## Computed formation energy, maximum zone-centre phonon frequency without LO shift and volume per atom of crystals of space group P4/mmm

For 13 crystals of space group P4/mmm, the formation energy, maximum zone-centre phonon frequency without LO shift and volume per atom listed in the table are results of calculations carried out with MACE at the MACE-MPA-0 level.

\begin{tabular}{lrrr}
\hline
crystal & formation energy (eV/atom) & max. phonon at Γ, no LO shift (cm⁻¹) & volume per atom (Å³) \\
\hline
YbNb2O6 & -2.93 & 824.7 & 13.669 \\
Ca2TaInO6 & -2.65 & 800.9 & 13.762 \\
Sr3Zr2HfO9 & -3.41 & 799.8 & 14.588 \\
CaZr2ZnO6 & -2.60 & 748.4 & 14.256 \\
GaPb2SbO6 & -1.50 & 675.2 & 13.173 \\
InBi2BrO4 & -1.47 & 532.6 & 17.423 \\
HfTaCN & -1.12 & 527.9 & 11.477 \\
Ti3NbN4 & -1.57 & 522.2 & 9.912 \\
SrLiO2 & -2.04 & 474.0 & 13.790 \\
La2NiSiS6 & -1.10 & 327.1 & 19.431 \\
Ni2SiGe & -0.21 & 319.3 & 12.760 \\
AlFeCo2 & -0.31 & 306.8 & 11.740 \\
Pb2TeSe & -0.47 & 73.1 & 33.026 \\
\hline
\end{tabular}

On the whole, the formation energy and the maximum zone-centre phonon frequency without LO shift move in opposite directions: where the formation energy is higher, the maximum zone-centre phonon frequency without LO shift is usually lower. One pair that goes against it is InBi2BrO4 and SrLiO2. Although InBi2BrO4 has the higher formation energy, −1.47 eV/atom compared with −2.04 eV/atom, its maximum zone-centre phonon frequency without LO shift of 532.6 cm⁻¹ is higher than the 474.0 cm⁻¹ of SrLiO2. The comparison of Ni2SiGe with Pb2TeSe also breaks the pattern: with −0.21 eV/atom against −0.47 eV/atom, Ni2SiGe has the higher formation energy of the two, while its maximum zone-centre phonon frequency without LO shift (319.3 cm⁻¹) is higher than that of Pb2TeSe (73.1 cm⁻¹).